**Table of densities of states near the Fermi level for crystals of space group Immm that contain carbon**

The following table gives calculated densities of states near the Fermi level for 9 crystals of space group Immm that contain carbon. The calculations used LAK as implemented in VASP. A relaxation with r2SCAN preceded these calculations and supplied the crystal structures. Mean atomic masses in the table follow from the formulas and are not outputs of the calculations.

| crystal | mean atomic mass (u) | DOS within 0.2 eV of the Fermi level (states/eV per atom) |
|---|---|---|
| HfTa4C5 | 96.2 | 0.2 |
| HfTa2C3 | 96.1 | 0.3 |
| Ta3NbSiC3 | 87.5 | 0.4 |
| Hf4TiC5 | 82.2 | 0.1 |
| TiTa2C3 | 74.3 | 0.3 |
| TaNb2C3 | 67.1 | 0.3 |
| NbMo3SiC3 | 55.6 | 0.6 |
| NbV3SiC3 | 38.7 | 0.7 |
| Ti4VCN4 | 31.0 | 0.5 |

Where the mean atomic mass is higher, the density of states near the Fermi level is usually lower. HfTa2C3 has a higher mean atomic mass than Hf4TiC5 (96.1 u against 82.2 u), yet its density of states near the Fermi level is higher, at 0.3 states/eV per atom against 0.1 states/eV per atom. A mean density of states near the Fermi level of 0.6 states/eV per atom applies to the 3 crystals that contain silicon, while the rest average 0.3 states/eV per atom.